Calculated distance to the site's neighbours and density of states near the Fermi level for point defects in crystals that contain aluminium

Distance to the site's neighbours and density of states near the Fermi level of 10 point defects in crystals that contain aluminium, from HISS calculations in the unnamed plane-wave code.

| crystal | crystal structure | defect | mean distance to neighbours (Å) | DOS within 0.4 eV of the Fermi level (states/eV per atom) |
|---|---|---|---|---|
| Al | fcc | Bi-doped, cell of 36 atoms | 2.99 | 0.33 |
| Ba3Al3Ga2 | P6_3/mmc | In-doped, cell of 32 atoms | 2.85 | 0.32 |
| AlRu | CsCl type | 12.5% Gd | 2.84 | 0.27 |
| Al2Cu | I4/mcm | 3.12% Ni | 2.87 | 0.27 |
| NbAl3 | I4/mmm | Ni-doped, cell of 36 atoms | 2.77 | 0.26 |
| Nb2Al3Cu | P6_3/mmc | 16.7% Pd | 2.50 | 0.22 |
| AlGa8Ni6 | R-3 | Ge-doped, cell of 30 atoms | 2.38 | 0.20 |
| AlPd | P2_13 | Au-doped, cell of 32 atoms | 2.81 | 0.17 |
| Al5Mo | R-3c | Ni-doped, cell of 48 atoms | 2.71 | 0.13 |
| AlCo | CsCl type | Zn-doped, cell of 32 atoms | 2.45 | 0.11 |

Bi-doped Al tops the table in density of states near the Fermi level with 0.33 states/eV per atom, and Zn-doped AlCo comes last with 0.11 states/eV per atom. Density of states near the Fermi level and distance to the site's neighbours tend to rise together in this table. Against the trend, Nb2Al3Cu with 16.7% Pd has a higher density of states near the Fermi level than Au-doped AlPd, 0.22 states/eV per atom against 0.17 states/eV per atom, while its distance to the site's neighbours of 2.50 Å is smaller than the 2.81 Å of Au-doped AlPd. Likewise, Ge-doped AlGa8Ni6 has a higher density of states near the Fermi level than Ni-doped Al5Mo (0.20 states/eV per atom against 0.13 states/eV per atom) but a smaller distance to the site's neighbours (2.38 Å against 2.71 Å).